**Crystals of space group R3m: formation energy and density**

For 18 crystals of space group R3m we list here the formation energy and density, which were obtained from calculations with r2SCAN+D4, carried out in the unnamed plane-wave code.

\begin{tabular}{lrr}
\hline
crystal & formation energy (eV/atom) & density (g/cm³) \\
\hline
RbLiBrCl & -2.00 & 3.2 \\
SiC & -0.37 & 3.2 \\
RbLiBrF & -2.30 & 3.6 \\
RbLiIBr & -1.79 & 3.7 \\
ZnS & -1.04 & 4.2 \\
Rb2IBrO6 & -0.93 & 4.3 \\
Cd2PCl & -0.50 & 4.4 \\
Zn5SeS4 & -0.99 & 4.4 \\
Al4BiSbAs2 & -0.30 & 4.6 \\
Ga5As2P3 & -0.49 & 4.7 \\
Al2Ga3SbAs4 & -0.43 & 4.8 \\
Zn2Cd2SeS3 & -0.88 & 4.8 \\
Cu3AsSeS3 & -0.28 & 4.9 \\
Ga7As6P & -0.45 & 5.2 \\
In5Sb2P3 & -0.25 & 5.2 \\
Li4CuAgSb2 & -0.48 & 5.5 \\
AgSbSeS & -0.24 & 6.4 \\
Hg2AsI & -0.17 & 7.4 \\
\hline
\end{tabular}

- A tendency can be seen between the two properties, in that a higher density usually comes with a higher formation energy.
- A departure from this tendency is seen for Zn5SeS4 and SiC. Of the two, Zn5SeS4 has the higher density, 4.4 g/cm³ compared with 3.2 g/cm³, whereas its formation energy, -0.99 eV/atom, is lower than the -0.37 eV/atom of SiC.
- Among the 4 crystals that contain bromine, the density is 3.7 g/cm³ on average, while the remaining crystals give a mean of 5.0 g/cm³.